# Electron affinity, band gap and ionisation energy of films with (11-20) faces

Table lists 7 films with (11-20) faces with electron affinity, band gap and ionisation energy, calculated with revPBE+D3(BJ) in GPAW. Geometry from a prior relaxation with PBE.

| crystal | crystal structure | film | electron affinity (eV) | band gap (eV) | ionisation energy (eV) |
|---|---|---|---|---|---|
| GaInAsP(11-20) | R3m | 4.1 Å | 3.486 | 1.79 | 5.3 |
| GaAlP2(11-20) | P3m1 | 7.8 Å | 3.803 | 1.86 | 5.7 |
| Ca3Se2S(11-20) | P-6m2 | 6.1 Å | 2.392 | 2.01 | 4.4 |
| Sb(11-20) | R-3m | 6.6 Å | 4.085 | 0.36 | 4.4 |
| Ga2AsN(11-20) | R3m | 7.3 Å | 4.312 | 0.52 | 4.8 |
| Ga3AlN4(11-20) | P3m1 | 8.0 Å | 3.736 | 1.87 | 5.6 |
| GaCuPCl(11-20) | R3m | 3.9 Å | 2.958 | 2.31 | 5.3 |

The largest band gap belongs to GaCuPCl(11-20) (2.31 eV) and the smallest to Sb(11-20) (0.36 eV). Crystals with a larger band gap mostly have a smaller electron affinity. GaAlP2(11-20) and GaInAsP(11-20) go against the trend. Band gap: 1.86 eV and 1.79 eV. Electron affinity: 3.803 eV and 3.486 eV, so the electron affinity of GaAlP2(11-20) is larger. Crystals that contain phosphorus: 3, mean band gap 1.99 eV. All others: mean 1.19 eV.